## Density, formation energy and volume per atom of crystals of space group R-3m from calculation

For 9 crystals of space group R-3m I calculated the density, formation energy and volume per atom with r2SCAN, running the calculations in VASP. The results are in the table that follows. The mean atomic mass is not a result of the calculations. It follows from the formula.

| crystal | mean atomic mass (u) | density (g/cm³) | formation energy (eV/atom) | volume per atom (Å³) |
|---|---|---|---|---|
| IrMo | 144 | 16.09 | -0.12 | 14.9 |
| LiBi | 108 | 7.48 | -0.37 | 24.0 |
| GaInAs2 | 84 | 6.64 | -0.09 | 20.9 |
| TiNbAl2Ru4 | 75 | 8.74 | -0.81 | 14.2 |
| CaPt4O8 | 73 | 8.29 | -0.84 | 14.6 |
| NiCu4 | 63 | 9.26 | 0.01 | 11.2 |
| Sc4Cu3AgO8 | 38 | 4.80 | -2.59 | 13.1 |
| LiMoC2 | 32 | 4.99 | 0.50 | 10.6 |
| Sc4Al3N7 | 26 | 4.22 | -1.82 | 10.1 |

The density ranges from 4.22 g/cm³ for Sc4Al3N7 to 16.09 g/cm³ for IrMo. As a tendency, the density and the mean atomic mass rise together in this table. The tendency does not hold for NiCu4 and LiBi. The density of NiCu4 is 9.26 g/cm³ and that of LiBi is 7.48 g/cm³, but the mean atomic mass of NiCu4, 63 u, is lower than the 108 u of LiBi. LiBi is the less dense of the two although its atoms are heavier. The reason is that they take up more room, 24.0 Å³ per atom against 11.2 Å³ for NiCu4. The same kind of exception occurs with CaPt4O8 and GaInAs2. Although CaPt4O8 has a higher density (8.29 g/cm³, versus 6.64 g/cm³ for GaInAs2), its mean atomic mass is lower, namely 73 u versus 84 u. Although the atoms of GaInAs2 are heavier than those of CaPt4O8, GaInAs2 is less dense. This follows from its larger volume per atom: 20.9 Å³, compared with 14.6 Å³.